Gap between filled and empty levels and maximum atomic spin moment computed for sulfur-doped crystals

Calculations with PBEsol in VASP yielded the gap between filled and empty levels and maximum atomic spin moment of 14 sulfur-doped crystals, which are listed below.

```
crystal	crystal structure	defect	gap between filled and empty levels (eV)	max. spin moment of an atom (μB)
Ge3N4	P31c	S-doped, cell of 28 atoms	0.000	0.23
SrHF	I-4m2	S-doped, +0.75% biaxial strain in the (001) plane, cell of 24 atoms	0.000	0.27
FeAs2	Pnnm	S-doped, cell of 24 atoms	0.000	0.41
NaCl	rock salt	S-doped, cell of 54 atoms	0.000	0.47
CsCl	rock salt	S-doped, cell of 32 atoms	0.000	0.49
Na3ClO	Pm-3m	S-doped, cell of 40 atoms	0.000	0.13
CsAg2Br3	Cmcm	S-doped, cell of 24 atoms	0.026	0.22
LiI	wurtzite	S-doped, cell of 36 atoms	0.203	0.39
LiCl	Immm	S-doped, +1.6% biaxial strain in the (110) plane, cell of 32 atoms	0.219	0.45
Si3N4	P31c	S-doped, cell of 28 atoms	0.415	0.17
MgVO3	Cmcm	S-doped, cell of 40 atoms	0.509	1.05
LiH2N	I-4	S-doped, cell of 32 atoms	0.645	0.23
CsAs4F13	I-4	S-doped, cell of 36 atoms	0.658	0.30
CsClO3	R3m	S-doped, cell of 35 atoms	1.119	0.21
```

In the present data, the maximum atomic spin moment gives no reliable indication of the gap between filled and empty levels. The maximum atomic spin moment ranges from 0.13 μB for S-doped Na3ClO to 1.05 μB for S-doped MgVO3.